## How crystals that contain germanium differ in shear modulus and density

None of the values below were measured. The shear modulus and density of these 13 crystals that contain germanium were calculated with PET-OMAD-S in UPET.

```json
[
  {"crystal": "Pd5PtGe3 (Amm2)", "shear modulus (GPa)": 37, "density (g/cm³)": 11.7},
  {"crystal": "La2ZnPtGe2 (P-6m2)", "shear modulus (GPa)": 41, "density (g/cm³)": 8.4},
  {"crystal": "WGeO4 (I4_1md)", "shear modulus (GPa)": 91, "density (g/cm³)": 8.3},
  {"crystal": "Ge7Pb3 (R3m)", "shear modulus (GPa)": 20, "density (g/cm³)": 6.7},
  {"crystal": "MoGeC2 (P3m1)", "shear modulus (GPa)": 43, "density (g/cm³)": 6.5},
  {"crystal": "Ge5As3 (Pm-3m)", "shear modulus (GPa)": 28, "density (g/cm³)": 6.4},
  {"crystal": "SiGe4SnN8 (C2/m)", "shear modulus (GPa)": 165, "density (g/cm³)": 6.4},
  {"crystal": "Ge7C (P3m1)", "shear modulus (GPa)": 43, "density (g/cm³)": 5.4},
  {"crystal": "Ti4Ge3C (Pm)", "shear modulus (GPa)": 38, "density (g/cm³)": 5.3},
  {"crystal": "Mg2GeSnN4 (Pc)", "shear modulus (GPa)": 69, "density (g/cm³)": 4.8},
  {"crystal": "CaGaGeH (P3m1)", "shear modulus (GPa)": 33, "density (g/cm³)": 4.5},
  {"crystal": "Si3Ge3N8 (Cc)", "shear modulus (GPa)": 106, "density (g/cm³)": 4.3},
  {"crystal": "Si7GeSn2 (R3m)", "shear modulus (GPa)": 35, "density (g/cm³)": 3.7}
]
```

Looking at density alone, Pd5PtGe3 leads with 11.7 g/cm³, and Si7GeSn2 trails with 3.7 g/cm³. Knowing the shear modulus of a crystal here says little about its density. Among the 3 crystals that contain silicon, the mean density is 4.8 g/cm³. For all the others it is 6.8 g/cm³.